### Calculated density, volume per atom and formation energy for crystals that contain ruthenium

Below are density, volume per atom and formation energy of 8 crystals that contain ruthenium. All values were calculated with MACE-MPA-0 using MACE.

```
crystal,structure,density (g/cm³),volume per atom (Å³),formation energy (eV/atom)
Cu2Ru3,P-3m1,9.933,14.4,0.76
CoAgPtRu,Pmmm,13.227,14.5,0.37
PdRuSi,P-62m,9.291,14.0,-0.46
NdRu3Si2,P6/mmm,8.298,16.8,-0.65
TiPtRu3Si5,P4mm,8.605,13.2,-0.51
Ru2SnPb3O9,P4/mmm,9.071,13.3,-1.19
MnCoPtRu,P4mm,12.496,13.6,0.00
RuW,Imma,15.767,15.0,0.11
```

The formation energy ranges from -1.19 eV/atom for Ru2SnPb3O9 to 0.76 eV/atom for Cu2Ru3. Where the formation energy is higher, the density is usually higher too. The trend breaks for Cu2Ru3 and RuW. Although the formation energy of Cu2Ru3 is higher, at 0.76 eV/atom against 0.11 eV/atom, its density of 9.933 g/cm³ is lower than the 15.767 g/cm³ of RuW. 3 entries contain silicon. Their formation energy averages -0.54 eV/atom, compared with 0.01 eV/atom for the others.